Computed formation energy and mean nearest-neighbour distance for a set of crystals of three elements

We report the formation energy and mean nearest-neighbour distance of 9 crystals of three elements, calculated at the r2SCAN level with VASP 6.6.1.

| crystal | structure | formation energy (eV/atom) | mean nearest-neighbour distance (Å) |
|---|---|---|---|
| TiVAl2 | P4/mmm | -0.366 | 2.7257 |
| Ga3InSb4 | Amm2 | -0.215 | 2.6792 |
| Mg8Si3Ge | Pm-3m | -0.239 | 2.7427 |
| Zr3TiO8 | P4/mmm | -3.554 | 2.1683 |
| CsPbBr3 | cubic perovskite | -1.592 | 3.2037 |
| KPbBr3 | cubic perovskite | -1.462 | 3.2049 |
| KNi2Se2 | I4/mmm | -0.608 | 2.5630 |
| AlGa3H12 | R-3m | 0.157 | 1.7267 |
| MnGeO3 | R3c | -1.852 | 1.9199 |

For the crystals listed, knowledge of the formation energy gives little indication of the mean nearest-neighbour distance.